**Poisson's ratio and transverse speed of sound of crystals of space group R3**

For 11 crystals of space group R3, the Poisson's ratio and transverse speed of sound given below were obtained from CHGNet 0.3.0 calculations performed with the chgnet package. The mean atomic mass listed in the table follows from the composition and requires no calculation.

\begin{tabular}{lrrr}
\hline
crystal & Poisson's ratio & transverse speed of sound (km/s) & mean atomic mass (u) \\
\hline
Li2NbBiO6 & 0.2640 & 3.0 & 41.2 \\
LaScAlBiO6 & 0.3170 & 2.9 & 51.6 \\
CrFe3O6 & 0.3223 & 3.3 & 31.6 \\
ScFe2BiO6 & 0.3317 & 2.5 & 46.2 \\
Li2TiMoO6 & 0.3415 & 2.5 & 25.4 \\
Ti2CdNiO6 & 0.3474 & 2.9 & 36.3 \\
ZrTiCoNiO6 & 0.3491 & 2.7 & 35.3 \\
ScMn2BiO6 & 0.3551 & 2.4 & 46.0 \\
FeRuBi2O6 & 0.3630 & 1.6 & 67.1 \\
Sc2FeRuO6 & 0.3752 & 2.6 & 34.3 \\
La2TiBiO6 & 0.4071 & 1.5 & 63.1 \\
\hline
\end{tabular}

The Poisson's ratio ranges from 0.2640 for Li2NbBiO6 to 0.4071 for La2TiBiO6. Crystals with a higher transverse speed of sound tend to have a lower Poisson's ratio. One departure from the trend involves ZrTiCoNiO6 and ScFe2BiO6: ZrTiCoNiO6 has the higher transverse speed of sound of the two (2.7 km/s versus 2.5 km/s) but the higher Poisson's ratio (0.3491 versus 0.3317).